### Table of maximum shift of a host atom and outward shift of the neighbours for point defects in crystals that contain lead

Listed here are the maximum shift of a host atom and outward shift of the neighbours of 14 point defects in crystals that contain lead. All values were obtained from SevenNet-l3i5 calculations run in SevenNet 0.13.0.

| crystal | crystal structure | defect | max. shift of a host atom (Å) | mean outward shift of neighbours (Å) |
|---|---|---|---|---|
| HgPt10Si2Pb | Pmmm | Pb-on-Pt antisite (site 3 of 4), cell of 28 atoms | 0.20 | 0.1 |
| PbS | rock salt | S vacancy, cell of 31 atoms | 0.10 | 0.1 |
| LaAl2Pb2 | P-3m1 | Al vacancy, cell of 29 atoms | 0.71 | 0.1 |
| Ge3Pb | P-4m2 | Ge vacancy (next to 4 Ge), cell of 31 atoms | 0.77 | −0.7 |
| CdPbTe2 | – | Te-on-Cd antisite, sheet, cell of 36 atoms | 0.63 | 0.2 |
| CaHf2PbO6 | Imm2 | Ca-on-Pb antisite, cell of 40 atoms | 0.18 | −0.1 |
| SiPbC2 | P3m1 | Si vacancy (site 2 of 3), cell of 35 atoms | 0.57 | 0.4 |
| Ag5Pb2O6 | P-31m | Pb vacancy, cell of 25 atoms | 0.31 | 0.3 |
| RhPb2 | I4/mcm | Rh vacancy, cell of 23 atoms | 0.05 | 0.0 |
| BaPbO3 | Imma | O vacancy (5-fold site), cell of 29 atoms | 0.17 | 0.1 |
| Sn3PbO8 | Cmmm | O vacancy (site 1 of 3), cell of 23 atoms | 0.48 | 0.0 |
| PbO | – | O vacancy, sheet, cell of 35 atoms | 0.28 | 0.1 |
| TiSnPb2O6 | R3m | Sn-on-Pb antisite (site 1 of 2), cell of 30 atoms | 0.07 | 0.0 |
| Pb2SeS | R-3m | S vacancy, cell of 27 atoms | 0.12 | 0.1 |

The largest maximum shift of a host atom in the table is found for the Ge vacancy in Ge3Pb (0.77 Å), and the smallest maximum shift of a host atom for the Rh vacancy in RhPb2 (0.05 Å). No clear relation between outward shift of the neighbours and maximum shift of a host atom is seen in this table.